UPET 0.3.1 calculations at the PET-OMAD-S level supplied the mean nearest-neighbour distance and surface energy of the 10 films with (110) faces that contain nitrogen collected here.

\begin{tabular}{lrrrr}
\hline
crystal & crystal structure & film & mean nearest-neighbour distance (Å) & surface energy (J/m²) \\
\hline
BaLi4N2(110) & I4\_1/amd & 6.8 Å & 2.0252 & 1.0 \\
Ti3Nb2N5(110) & I4/mmm & 8.6 Å & 2.0836 & 1.1 \\
HfNF(110) & half-Heusler & 5.4 Å & 2.1465 & 1.3 \\
HfTi2N3(110) & I4/mmm & 4.3 Å & 2.0731 & 1.4 \\
Hf3TiCN3(110) & P4mm & 4.5 Å & 2.1179 & 1.6 \\
CuPN2(110) & I-42d & 6.2 Å & 1.7000 & 1.6 \\
Hf3CN2(110) & I4/mmm & 6.9 Å & 2.2172 & 1.6 \\
YN(110) & rock salt & 3.4 Å & 2.1427 & 1.7 \\
GaN(110) & zinc blende & 6.4 Å & 1.8871 & 1.9 \\
InAlN2(110) & I-42d & 5.0 Å & 1.8911 & 1.9 \\
\hline
\end{tabular}

There is no obvious trend linking mean nearest-neighbour distance to surface energy among these crystals. With mean nearest-neighbour distances of 2.1465 Å and 2.1427 Å, HfNF(110) and YN(110) are almost level in mean nearest-neighbour distance, but not in surface energy, where they reach 1.3 J/m² and 1.7 J/m².